Maximum atomic spin moment and density of states near the Fermi level for a set of crystals of two elements

All the values in the table below come from calculations, not measurements: PBEsol+SOC in VASP 6.6.1 was used to work out the maximum atomic spin moment and density of states near the Fermi level of 10 crystals of two elements. A separate method, PBEsol, was used to relax the crystal structures before these calculations were run.

```json
[
  {"crystal": "MnS", "structure": "wurtzite", "max. spin moment of an atom (μB)": 4.3, "DOS within 0.2 eV of the Fermi level (states/eV per atom)": 0.48},
  {"crystal": "MnRu", "structure": "CsCl type", "max. spin moment of an atom (μB)": 2.9, "DOS within 0.2 eV of the Fermi level (states/eV per atom)": 0.65},
  {"crystal": "Gd2C", "structure": "R-3m", "max. spin moment of an atom (μB)": 6.9, "DOS within 0.2 eV of the Fermi level (states/eV per atom)": 0.70},
  {"crystal": "MnNi", "structure": "CsCl type", "max. spin moment of an atom (μB)": 3.4, "DOS within 0.2 eV of the Fermi level (states/eV per atom)": 0.76},
  {"crystal": "YFe2", "structure": "cubic Laves", "max. spin moment of an atom (μB)": 1.7, "DOS within 0.2 eV of the Fermi level (states/eV per atom)": 0.94},
  {"crystal": "VAu2", "structure": "Immm", "max. spin moment of an atom (μB)": 1.5, "DOS within 0.2 eV of the Fermi level (states/eV per atom)": 1.10},
  {"crystal": "Fe3Ni", "structure": "C2/m", "max. spin moment of an atom (μB)": 2.5, "DOS within 0.2 eV of the Fermi level (states/eV per atom)": 1.18},
  {"crystal": "CoNi2", "structure": "CdI2 type", "max. spin moment of an atom (μB)": 1.7, "DOS within 0.2 eV of the Fermi level (states/eV per atom)": 1.19},
  {"crystal": "Co3Rh", "structure": "Cu3Au type", "max. spin moment of an atom (μB)": 1.6, "DOS within 0.2 eV of the Fermi level (states/eV per atom)": 1.41},
  {"crystal": "VCo2", "structure": "Immm", "max. spin moment of an atom (μB)": 0.8, "DOS within 0.2 eV of the Fermi level (states/eV per atom)": 1.43}
]
```

In most cases, a crystal whose density of states near the Fermi level is higher has a smaller maximum atomic spin moment. Compare CoNi2 with VAu2. Although CoNi2 has the higher density of states near the Fermi level of the two (1.19 states/eV per atom and 1.10 states/eV per atom), its maximum atomic spin moment of 1.7 μB is larger than the 1.5 μB of VAu2. Of the crystals in the table, Gd2C has the largest maximum atomic spin moment, at 6.9 μB, and VCo2 has the smallest, at 0.8 μB. Splitting the table in two is useful here: the 3 crystals that contain cobalt average 1.4 μB in maximum atomic spin moment, and the others average 3.3 μB.